## Table of minimum direct gap and electron affinity for films that contain nitrogen

Using SIESTA 5.4.2 with PBE+D3(BJ), I obtained the minimum direct gap and electron affinity of 8 films that contain nitrogen, listed in the table below. Before these calculations, I relaxed all structures with PBE.

```
crystal        crystal structure    film  minimum direct gap (eV)  electron affinity (eV)
SiGeN2O(010)                  Cm   7.5 Å                      1.5                    4.96
Sn3N4(0001)               P6_3/m   3.5 Å                      1.3                    4.73
AlGaPN(11-20)                R3m   7.1 Å                      1.0                    4.30
InAlN2(100)               Pna2_1   5.8 Å                      1.5                    3.95
Si3N4(0001)               P6_3/m   5.9 Å                      2.2                    3.82
ZnSiN2(100)               Pna2_1  10.6 Å                      2.1                    3.27
LiPN2(110)                 I-42d   6.4 Å                      3.2                    2.96
AlN(10-10)              wurtzite  10.8 Å                      2.7                    2.90
```

In this set, the minimum direct gap is largest for LiPN2(110) and smallest for AlGaPN(11-20). There is a general tendency for the electron affinity to be smaller when the minimum direct gap is larger. The tendency does not hold for SiGeN2O(010) and AlGaPN(11-20). The minimum direct gap of SiGeN2O(010) is larger (1.5 eV, against 1.0 eV for AlGaPN(11-20)). Its electron affinity is larger (4.96 eV, against 4.30 eV).